# Table of crystals that contain europium with their computed maximum atomic spin moments

What you see in the table are the maximum atomic spin moments of 9 crystals that contain europium, calculated with LDA using FLEUR. One thing to keep in mind is that the structures were relaxed with PBE before these calculations were done. The column with the mean atomic mass needs no calculation at all. You can read it off the formula.

\begin{tabular}{lrr}
\hline
crystal & max. spin moment of an atom (μB) & mean atomic mass (u) \\
\hline
EuAl2Si2 (P-3m1) & 6.662 & 52.4 \\
SrEuO2 (P2/m) & 6.694 & 67.9 \\
EuCu (CsCl type) & 6.713 & 107.8 \\
SrEuO2 (P4/mmm) & 6.714 & 67.9 \\
EuS (rock salt) & 6.729 & 92.0 \\
EuCd2SbAs (P3m1) & 6.771 & 114.7 \\
SrEuSe2 (P4/mmm) & 6.781 & 99.4 \\
EuCd2Sb2 (P-3m1) & 6.790 & 124.1 \\
Eu2TeS (P4/mmm) & 6.790 & 115.9 \\
\hline
\end{tabular}

Roughly speaking, the crystals that have the larger maximum atomic spin moment are also the ones with the higher mean atomic mass, though there are exceptions. Not every pair fits. For EuS the maximum atomic spin moment is 6.729 μB and for EuCu it is 6.713 μB, so EuS is ahead there. Its mean atomic mass, however, is lower: 92.0 u for EuS, 107.8 u for EuCu. Take EuCu and SrEuO2 (P4/mmm), with maximum atomic spin moment values of 6.713 μB and 6.714 μB. Those are nearly the same, but the mean atomic mass comes out as 107.8 u for EuCu and 67.9 u for SrEuO2 (P4/mmm).